Below are density, band gap and mean nearest-neighbour distance of 10 crystals that contain tellurium. None of the values is measured. They were computed in Quantum ESPRESSO with PBE. Mean atomic mass is derived from the formula. It is not an output of the calculations. These calculations do not show whether all of these crystals can be made. Some exist only on paper.

```
crystal,structure,density (g/cm³),mean atomic mass (u),band gap (eV),mean nearest-neighbour distance (Å)
Ga2TeS2,I4_1md,4.1,66,1.98,2.376
MgCdTeS,R3m,4.2,74,0.75,2.628
Mg2Zn2Te3Se,Pmm2,4.4,80,1.27,2.631
ZnHgSnTe3,P3m1,5.7,128,0.40,2.820
Be3HgTe4,P-43m,5.9,92,0.92,2.536
GaIn2Te3,Immm,6.4,114,0.00,3.061
Ge2BiSb3Te8,R3m,6.7,124,0.00,3.024
MnCuTe2,R-3m,7.0,93,0.00,2.805
Sr2Hg2TeC,P-6,7.3,119,0.00,2.905
SnPb3Te4,Pm-3m,7.5,156,0.19,3.263
```

Sorting by band gap roughly reverses the order by density. The crystals with a larger band gap mostly show a lower density. The trend fails for SnPb3Te4 and GaIn2Te3. By band gap, SnPb3Te4 is ahead: 0.19 eV against 0.00 eV. By density, the result is higher for SnPb3Te4: 7.5 g/cm³ against 6.4 g/cm³.